The table lists the estimated Vickers hardness, mean nearest-neighbour distance, Poisson's ratio and Debye temperature of 8 crystals of space group Cmm2, calculated with MACE-MPA-0 in MACE.

| crystal | estimated Vickers hardness (GPa) | mean nearest-neighbour distance (Å) | Poisson's ratio | elastic Debye temperature (K) |
|---|---|---|---|---|
| Al2In2Sb3As | 3.23 | 2.6372 | 0.31 | 223 |
| AlIn3Sb2P2 | 3.38 | 2.5600 | 0.32 | 234 |
| AlIn3Sb2As2 | 3.04 | 2.6319 | 0.32 | 210 |
| AlGa3P2N2 | 6.05 | 2.0857 | 0.31 | 405 |
| Ga2In2AsP3 | 4.93 | 2.4692 | 0.30 | 306 |
| Al2In2AsP3 | 5.35 | 2.4540 | 0.31 | 348 |
| Si5GeSn2 | 4.57 | 2.4575 | 0.31 | 322 |
| Si5Sn2C | 3.62 | 2.1971 | 0.34 | 301 |

Crystals with a larger mean nearest-neighbour distance tend to have a lower Debye temperature, though not without exception. The trend does not hold for Si5GeSn2 and Si5Sn2C. Although Si5GeSn2 has the larger mean nearest-neighbour distance, 2.4575 Å compared with 2.1971 Å, its Debye temperature of 322 K is higher than that of Si5Sn2C, 301 K. No crystal in the table has a mean nearest-neighbour distance above that of Al2In2Sb3As, which is 2.6372 Å, and none has one below that of AlGa3P2N2, which is 2.0857 Å.